# Crystals that contain potassium, calculated Debye temperature, entropy at 298 K, volume per atom and bulk modulus

This entry records Debye temperature, entropy at 298 K, volume per atom and bulk modulus for 12 crystals that contain potassium. None of the values are measured: each comes from a PBEsol calculation in Quantum ESPRESSO 7.5.

\begin{tabular}{lrrrr}
\hline
crystal & elastic Debye temperature (K) & entropy at 298 K (J/(K·mol of atoms)) & volume per atom (Å³) & bulk modulus (GPa) \\
\hline
K8Se3S (Pm-3m) & 202.7 & 42.84 & 35.4 & 18.6 \\
KTaO3 (cubic perovskite) & 608.1 & 21.92 & 12.7 & 203.6 \\
RbK3F4 (Pm-3m) & 295.6 & 35.53 & 19.5 & 32.7 \\
K4TeSe (P4/mmm) & 170.9 & 46.07 & 39.9 & 16.2 \\
RbK3Br4 (Pm-3m) & 162.5 & 49.73 & 36.2 & 15.4 \\
KNaSe (half-Heusler) & 188.8 & 41.93 & 31.7 & 20.8 \\
KLiTe (P4/nmm) & 210.4 & 37.87 & 28.9 & 21.6 \\
KNa3Br4 (Pm-3m) & 200.3 & 46.05 & 28.7 & 19.6 \\
KYO2 (R-3m) & 473.1 & 23.83 & 15.7 & 88.8 \\
Rb3KBr4 (Pm-3m) & 145.2 & 52.87 & 38.8 & 14.4 \\
KNa3Cl4 (Pm-3m) & 284.1 & 39.31 & 24.5 & 23.4 \\
KNa3F4 (Pm-3m) & 419.7 & 30.93 & 14.5 & 42.5 \\
\hline
\end{tabular}

The entropy at 298 K is highest for Rb3KBr4 (52.87 J/(K·mol of atoms)) and lowest for KTaO3 (21.92 J/(K·mol of atoms)). Taken across the table, the crystals with the higher entropy at 298 K mostly show the lower bulk modulus. It does not hold for KNa3Br4 against K8Se3S: entropy at 298 K 46.05 J/(K·mol of atoms) against 42.84 J/(K·mol of atoms), but bulk modulus 19.6 GPa against 18.6 GPa, so the bulk modulus of KNa3Br4 is higher. The entropy at 298 K climbs steadily down the group in KNa3F4 30.93 J/(K·mol of atoms), KNa3Cl4 39.31 J/(K·mol of atoms), KNa3Br4 46.05 J/(K·mol of atoms), the rest of the formula staying the same.